Calculated values: lattice parameter c and density of crystals of the CdI2 type that contain bromine

Listed below are the lattice parameter c and density of 6 crystals of the CdI2 type that contain bromine. All values were calculated with rev-vdW-DF2 in VASP.

```
crystal  c (Å)  density (g/cm³)
CuBr2     5.88              5.3
CoBr2     6.06              5.1
FeBr2     6.21              4.9
CrBr2     6.08              4.7
SnBr2     6.30              4.5
MgBr2     6.25              3.8
```

The density is highest for CuBr2 (5.3 g/cm³) and lowest for MgBr2 (3.8 g/cm³). Crystals with a higher density tend to have a smaller lattice parameter c. Compared with CrBr2, FeBr2 has the higher density (4.9 g/cm³ against 4.7 g/cm³), yet its lattice parameter c is larger, at 6.21 Å against 6.08 Å.